Here we look at 14 point defects in crystals that contain selenium. Their change in volume per atom and distance to the site's neighbours, as listed below, are results of calculations with WC, performed in SIESTA.

```
crystal       crystal structure                                             defect  change in volume (%)  mean distance to neighbours (Å)
Sn4Se3S5                    R3m                                           12.5% Ga                −2.348                             2.56
ZnCd4Se2S3                  R3m                                             25% Al                −2.346                             2.40
Bi2SeO2                  I4/mmm                                             10% In                −1.288                             2.25
Zn4Cd2SeS5                 P3m1                         Ag-doped, cell of 36 atoms                −0.950                             2.55
ZnCd4Se5                  I-4m2                                               4% P                −0.600                             2.48
VAg3Se3S                    R3m                          P-doped, cell of 32 atoms                −0.126                             2.37
ZnCd2HgSe3S                  Pm                         Sb-doped, cell of 32 atoms                 0.248                             2.69
ZnHgSeS                      Cm  12.5% Au, −3% biaxial strain in the (10-10) plane                 0.673                             2.56
GaInCu2Se4                  I-4                         Hg-doped, cell of 32 atoms                 1.004                             2.64
Zn5TeSe2S2                I-4m2                                             20% Al                 2.467                             2.36
Zn8SeS7                    P3m1                                           14.3% Cl                 3.502                             2.61
Ba2CuSeO2                P4/mmm                         Cl-doped, cell of 24 atoms                 3.526                             2.21
ZnCu2GeSe2S2             Pmn2_1                                            12.5% I                 3.705                             2.70
Zn4SeS3                      Pm                                             25% Ga                 5.307                             2.50
```

Among these crystals, the distance to the site's neighbours is largest for ZnCu2GeSe2S2 with 12.5% I and smallest for Cl-doped Ba2CuSeO2, with values of 2.70 Å and 2.21 Å respectively. Knowing the distance to the site's neighbours of a crystal in this table does not allow a reliable guess at its change in volume per atom. Compare Sb-doped ZnCd2HgSe3S with ZnCu2GeSe2S2 with 12.5% I. With a distance to the site's neighbours of 2.69 Å and 2.70 Å respectively, they are very close in this respect, whereas the change in volume per atom is 0.248 % for Sb-doped ZnCd2HgSe3S and 3.705 % for ZnCu2GeSe2S2 with 12.5% I. If we separate the 10 crystals that contain sulfur from the rest, we find an average distance to the site's neighbours of 2.53 Å for this group and 2.40 Å for the remaining crystals.